The following table contains calculated values of the density of states near the Fermi level, change in volume per atom and distance to the site's neighbours for 9 zirconium-doped crystals. The calculations were carried out in the unnamed code with PBEsol.

| crystal | crystal structure | defect | DOS within 0.4 eV of the Fermi level (states/eV per atom) | change in volume (%) | mean distance to neighbours (Å) |
|---|---|---|---|---|---|
| Co | fcc | Zr-doped, cell of 27 atoms | 1.1 | 3.14 | 2.560 |
| IrO2 | P4_2/mnm | Zr-doped, cell of 24 atoms | 0.4 | 2.83 | 2.051 |
| Ti2N | I4_1/amd | Zr-doped, cell of 30 atoms | 0.5 | 1.56 | 2.177 |
| Ti5Ge3O | P6_3/mcm | Zr-doped, cell of 36 atoms | 0.6 | 1.43 | 2.674 |
| TiS | WC type | Zr-doped, cell of 36 atoms | 0.3 | 1.32 | 2.517 |
| Ti2SiGe | P2_1/m | Zr-doped, cell of 32 atoms | 0.4 | 1.28 | 2.683 |
| TaNbP2 | Cm | Zr-doped, cell of 36 atoms | 0.2 | 0.84 | 2.568 |
| NbAu2 | P6/mmm | Zr-doped, cell of 27 atoms | 0.3 | 0.65 | 2.981 |
| LuS | rock salt | Zr-doped, cell of 32 atoms | 0.4 | −0.44 | 2.647 |

For most entries, a higher density of states near the Fermi level is accompanied by a larger change in volume per atom. An exception is found in Zr-doped LuS and Zr-doped TiS: Zr-doped LuS has the higher density of states near the Fermi level of the two (0.4 states/eV per atom against 0.3 states/eV per atom), yet its change in volume per atom is smaller than that of Zr-doped TiS (−0.44 % against 1.32 %). The lowest density of states near the Fermi level is obtained for Zr-doped TaNbP2, with 0.2 states/eV per atom, and the highest for Zr-doped Co, with 1.1 states/eV per atom.